**Crystals that contain zinc: calculated mean nearest-neighbour distance and density**

Table 1 gives calculated values of mean nearest-neighbour distance and density for 15 crystals that contain zinc. The calculations used PET-OMat-S and were run in UPET 0.3.1. Unlike the other columns, the mean atomic mass comes from the formula alone.

| crystal | structure | mean nearest-neighbour distance (Å) | density (g/cm³) | mean atomic mass (u) |
|---|---|---|---|---|
| Zn6B2C3O3 | Pmm2 | 1.7650 | 4.961 | 36 |
| ScZnAlO4 | R3m | 1.9471 | 4.288 | 29 |
| Zn3SnO4 | P3m1 | 2.0402 | 5.648 | 47 |
| MgZnCd2O4 | P3m1 | 2.0675 | 5.375 | 47 |
| ZnCdF4 | Cmmm | 2.0980 | 4.977 | 42 |
| ZnBi2O6 | P4_2/mnm | 2.1191 | 7.878 | 64 |
| MgZnO2 | Pmmn | 2.1307 | 5.087 | 30 |
| MgZn3S4 | P-43m | 2.3774 | 3.460 | 44 |
| MnZnS2 | P3m1 | 2.3858 | 3.600 | 46 |
| MgZn2Se3 | Imm2 | 2.5000 | 4.389 | 65 |
| Zn2CdTe2Se | Cm | 2.5949 | 5.414 | 96 |
| CdZnS2 | R-3m | 2.6178 | 5.373 | 60 |
| ZnCu2Ge | Heusler | 2.6237 | 7.916 | 66 |
| MgZn2SbP | P4mm | 2.6745 | 4.562 | 62 |
| MgZnSe2 | R-3m | 2.7098 | 5.085 | 62 |

The data show a tendency for the mean nearest-neighbour distance and the mean atomic mass to move together. A crystal with a larger mean nearest-neighbour distance mostly has a higher mean atomic mass. A counterexample is found in MgZnO2 and Zn3SnO4. With 2.1307 Å against 2.0402 Å, MgZnO2 has the larger mean nearest-neighbour distance. With 30 u against 47 u, its mean atomic mass is still lower than that of Zn3SnO4.